## Calculated volume per atom, density and band gap of crystals of space group F-43m

We consider 14 crystals of space group F-43m. Their volume per atom, density and band gap, given in the table, are results of PBE+rVV10L calculations carried out in VASP.

\begin{tabular}{lrrr}
\hline
crystal & volume per atom (Å³) & density (g/cm³) & band gap (eV) \\
\hline
HfVMnOs & 14.600 & 13.5 & 0.00 \\
Si5PbN8 & 9.483 & 5.7 & 2.19 \\
SnSiO4 & 22.659 & 2.6 & 2.80 \\
Si5GeN8 & 8.663 & 4.5 & 3.43 \\
LiLu4AlS8 & 22.458 & 5.2 & 1.26 \\
CoNiCuRu & 12.135 & 9.7 & 0.00 \\
ZrVMnOs & 14.787 & 10.9 & 0.00 \\
TiSiO4 & 20.871 & 1.9 & 4.02 \\
HfSiO4 & 23.271 & 3.2 & 4.60 \\
TaCoNiRu & 13.513 & 12.3 & 0.00 \\
TiCoNiRu & 12.827 & 8.6 & 0.00 \\
SiCO4 & 13.502 & 2.1 & 5.57 \\
HfCoNiRu & 14.091 & 11.7 & 0.00 \\
SiGeO4 & 19.498 & 2.3 & 3.78 \\
\hline
\end{tabular}

A general tendency may be observed here: the higher the density, the smaller, as a rule, the band gap. Consider, as a counterexample, HfSiO4 and SiGeO4. The density is 3.2 g/cm³ for HfSiO4 and 2.3 g/cm³ for SiGeO4, whereas the band gap is 4.60 eV and 3.78 eV, so the band gap of HfSiO4 is larger despite its higher density. The mean band gap is 3.77 eV among the 7 crystals that contain silicon and 0.18 eV among the rest.